Calculated formation energy, shear modulus, minimum optical phonon frequency and elastic constant C12 of crystals of two elements

Listed here are 10 crystals of two elements with their formation energy, shear modulus, minimum optical phonon frequency and elastic constant C12, all calculated with vdW-DF-cx using SIESTA.

| crystal | formation energy (eV/atom) | shear modulus (GPa) | min. optical phonon at Γ (cm⁻¹) | C12 (GPa) |
|---|---|---|---|---|
| LaSc3 (Fm-3m) | 0.09 | 19.21 | 106.37 | 48 |
| Mg2Pb (antifluorite) | -0.06 | 25.73 | 182.69 | 27 |
| Sb2Te3 (R-3m) | -0.14 | 27.46 | 48.85 | 23 |
| Sb2Se3 (R-3m) | -0.30 | 24.44 | 57.28 | 22 |
| CaAl2 (P6/mmm) | -0.32 | 42.57 | 150.28 | 26 |
| PtSe2 (CdI2 type) | -0.32 | 32.73 | 168.68 | 61 |
| Sb2S3 (R-3m) | -0.41 | 27.21 | 62.24 | 27 |
| YIn3 (Cu3Au type) | -0.48 | 30.44 | 95.87 | 43 |
| TiO2 (fluorite) | -3.11 | 83.61 | 114.66 | 85 |
| HfO2 (P4_2/nmc) | -3.74 | 91.25 | 86.46 | 242 |

The values of shear modulus span the interval between LaSc3, with 19.21 GPa, and HfO2, with 91.25 GPa. The formation energies and shear moduli broadly run in opposite directions: crystals with a higher formation energy mostly show a lower shear modulus. One departure from the tendency involves CaAl2 and YIn3. Although CaAl2 has the higher formation energy of the two, at -0.32 eV/atom against -0.48 eV/atom, its shear modulus of 42.57 GPa is higher than the 30.44 GPa of YIn3. The shear modulus follows no single direction through the series Sb2S3 27.21 GPa, Sb2Se3 24.44 GPa, Sb2Te3 27.46 GPa.